### Computed effective hole mass and effective electron mass of selected crystals that contain lead

For 6 crystals that contain lead, the effective hole mass and effective electron mass were calculated with SIESTA at the PBEsol+D3 level. The results are given in the table. All structures had been relaxed previously, using PBEsol. Unlike the other quantities, the mean atomic mass follows from the composition alone and was not obtained from the calculations.

```json
[
  {"crystal": "CsRbPb2Cl6 (Pmn2_1)", "mean atomic mass (u)": 85, "hole mass (mₑ)": 1.74, "electron mass (mₑ)": 0.8},
  {"crystal": "Cs2Pb2Br3Cl3 (P-4m2)", "mean atomic mass (u)": 103, "hole mass (mₑ)": 0.15, "electron mass (mₑ)": 0.2},
  {"crystal": "CsRbPb2I6 (Pmn2_1)", "mean atomic mass (u)": 139, "hole mass (mₑ)": 0.77, "electron mass (mₑ)": 0.5},
  {"crystal": "Ge5PbC6 (P3m1)", "mean atomic mass (u)": 54, "hole mass (mₑ)": 0.47, "electron mass (mₑ)": 0.4},
  {"crystal": "CaPbF4 (P2_1/m)", "mean atomic mass (u)": 54, "hole mass (mₑ)": 2.68, "electron mass (mₑ)": 0.9},
  {"crystal": "Sn5PbC6 (P3m1)", "mean atomic mass (u)": 73, "hole mass (mₑ)": 0.18, "electron mass (mₑ)": 0.1}
]
```

A larger effective hole mass is, in most cases, accompanied by a larger effective electron mass. A departure from this tendency is seen for Sn5PbC6 and Cs2Pb2Br3Cl3. Although the effective hole mass of Sn5PbC6 (0.18 mₑ) is larger than that of Cs2Pb2Br3Cl3 (0.15 mₑ), its effective electron mass is smaller, at 0.1 mₑ against 0.2 mₑ.